Using rVV10 in VASP, we calculated the band gap and formation energy of 11 crystals of space group P1, and the results are listed below. Mean atomic mass needs no calculation of the crystal. It is fixed by the formula.

\begin{tabular}{lrrr}
\hline
crystal & band gap (eV) & formation energy (eV/atom) & mean atomic mass (u) \\
\hline
AlGa3Te10 & 0.4 & -0.227 & 108 \\
Zn2HgS3 & 0.7 & -0.519 & 71 \\
SbTeS2 & 0.2 & -0.168 & 78 \\
SnTeSe & 0.0 & -0.193 & 108 \\
PTeS2 & 0.8 & -0.099 & 56 \\
Al3GaTe10 & 0.6 & -0.275 & 102 \\
Ge4Sn4Te9S3 & 0.3 & -0.187 & 100 \\
AsTeS2 & 0.5 & -0.099 & 67 \\
Zn5HgS6 & 0.9 & -0.624 & 60 \\
Si4Sn4Te9S3 & 0.9 & -0.226 & 92 \\
Ge2SnPbF8 & 3.7 & -2.363 & 52 \\
\hline
\end{tabular}

At the top end of the band gap range sits Ge2SnPbF8 with 3.7 eV, and at the bottom end sits SnTeSe with 0.0 eV. There is a general tendency for the mean atomic mass to be lower in crystals whose band gap is larger. Exceptions exist. Take Al3GaTe10: its band gap, 0.6 eV, is larger than that of SbTeS2, 0.2 eV. Yet its mean atomic mass, 102 u, is higher than that of SbTeS2, 78 u. A further exception is Si4Sn4Te9S3 compared with AsTeS2. Its band gap is larger, 0.9 eV against 0.5 eV, but its mean atomic mass of 92 u is higher than the 67 u of AsTeS2. Moving one element down its group gives the series PTeS2 0.8 eV, AsTeS2 0.5 eV, SbTeS2 0.2 eV. The band gap decreases at each step. A mean band gap of 0.5 eV applies to the 8 crystals that contain tellurium, against 1.8 eV for all other entries. Whether every one of these crystals can be synthesised is not something these calculations answer, and a few are purely hypothetical.